Crystals with the antifluorite structure compared by Fermi velocity, density of states near the Fermi level and lattice parameter a

What follows is a table of Fermi velocity, density of states near the Fermi level and lattice parameter a for 8 crystals with the antifluorite structure, all of it calculated with SCAN in VASP.

| crystal | mean Fermi velocity (×10⁵ m/s) | DOS within 0.2 eV of the Fermi level (states/eV per atom) | a (Å) |
|---|---|---|---|
| In2Pt | 11.793 | 0.36 | 6.34 |
| Al2Ir | 8.909 | 0.39 | 5.82 |
| Al2Co | 6.029 | 0.58 | 5.58 |
| Hf2Co | 4.161 | 0.70 | 6.08 |
| Al2Pt | 10.361 | 0.37 | 5.86 |
| Mg2Pt | 9.972 | 0.27 | 6.18 |
| Ta2Co | 3.888 | 0.78 | 5.87 |
| V2Co | 2.576 | 1.55 | 5.49 |

As a rule of thumb, the Fermi velocity and the density of states near the Fermi level pull in opposite directions here: where the Fermi velocity is higher, the density of states near the Fermi level tends to be lower. In2Pt and Mg2Pt break the pattern. With 11.793 ×10⁵ m/s, In2Pt has the higher Fermi velocity (against 9.972 ×10⁵ m/s for Mg2Pt), while its density of states near the Fermi level of 0.36 states/eV per atom is higher than the 0.27 states/eV per atom of Mg2Pt.